# Calculated bulk moduli of crystals of space group I4/mmm

I run LDA calculations in the unnamed code for 10 crystals of space group I4/mmm, and the table shows the resulting bulk moduli. No calculation goes into the mean atomic mass. The formula fixes it.

| crystal | bulk modulus (GPa) | mean atomic mass (u) |
|---|---|---|
| SrO2 | 100 | 39.87 |
| BaAl4 | 58 | 49.05 |
| RuAl2 | 187 | 51.68 |
| Ru2Al3 | 200 | 56.62 |
| As | 80 | 74.92 |
| MoTc3 | 323 | 96.74 |
| TaGa3 | 151 | 97.53 |
| LuAg2 | 109 | 130.24 |
| ZrAu2 | 179 | 161.72 |
| HoAu2 | 114 | 186.29 |

The bulk modulus is highest for MoTc3, at 323 GPa, and lowest for BaAl4, at 58 GPa. Sorting by mean atomic mass does not bring the bulk modulus into any clear order in this set.